## Computed band gap and net spin moment per atom of crystals that contain sodium

Calculations with r2SCAN in the unnamed code yield the band gap and net spin moment per atom for 8 crystals that contain sodium. These values make up the table. A separate relaxation with PBEsol supplied the crystal structures. Unlike the other columns, the mean atomic mass requires no calculation beyond the formula. These calculations say nothing about whether every crystal listed can be made. A few exist only on paper.

```
crystal    structure  band gap (eV)  net moment per atom (μB)  mean atomic mass (u)
KNaNiF4         I4mm           3.42                      0.00                  28.1
Na2CeYSe4       C2/m           0.21                      0.12                  73.9
RbNaCuBr4      I-4m2           0.33                      0.14                  70.2
Na2AlNiF7       Imma           3.35                      0.18                  24.1
NaTiSe2         R-3m           0.00                      0.25                  57.2
Na2VCS         P-6m2           0.00                      0.31                  28.2
Na2MnN2        P-3m1           0.00                      0.47                  25.8
NaMnP         P4/nmm           0.00                      0.66                  36.3
```

On the whole, the crystals with the larger band gap are those with the smaller net spin moment per atom. One exception is Na2AlNiF7. Its band gap of 3.35 eV exceeds the 0.21 eV of Na2CeYSe4, but its net spin moment per atom (0.18 μB) is larger than that of Na2CeYSe4 (0.12 μB).